The table lists 11 crystals that contain oxygen with their volume per atom and minimum direct gap, calculated with PW91 in VASP.

```json
[
  {"crystal": "SrAl2B2O7", "structure": "R32", "volume per atom (Å³)": 14.26, "minimum direct gap (eV)": 4.7},
  {"crystal": "NaScO2", "structure": "R-3m", "volume per atom (Å³)": 12.00, "minimum direct gap (eV)": 4.6},
  {"crystal": "HfO2", "structure": "Pca2_1", "volume per atom (Å³)": 11.25, "minimum direct gap (eV)": 4.6},
  {"crystal": "BaSrHf2O6", "structure": "P4/mmm", "volume per atom (Å³)": 14.49, "minimum direct gap (eV)": 3.9},
  {"crystal": "KScHf2O6", "structure": "Amm2", "volume per atom (Å³)": 13.99, "minimum direct gap (eV)": 3.6},
  {"crystal": "MgGa2O4", "structure": "spinel", "volume per atom (Å³)": 10.77, "minimum direct gap (eV)": 3.1},
  {"crystal": "BaSrTiSnO6", "structure": "Pmmm", "volume per atom (Å³)": 13.45, "minimum direct gap (eV)": 2.8},
  {"crystal": "MgSnO3", "structure": "R-3", "volume per atom (Å³)": 11.67, "minimum direct gap (eV)": 2.8},
  {"crystal": "Ba2ZrTiO6", "structure": "P4/mmm", "volume per atom (Å³)": 14.16, "minimum direct gap (eV)": 2.0},
  {"crystal": "Cs2Ga2SO3", "structure": "R-3m", "volume per atom (Å³)": 22.88, "minimum direct gap (eV)": 1.9},
  {"crystal": "BaTiO3", "structure": "cubic perovskite", "volume per atom (Å³)": 13.11, "minimum direct gap (eV)": 1.8}
]
```

Sorting by the volume per atom gives no clear ordering of the minimum direct gap. The volume per atom of SrAl2B2O7 (14.26 Å³) is close to that of Ba2ZrTiO6 (14.16 Å³). Their minimum direct gaps, 4.7 eV and 2.0 eV, differ clearly.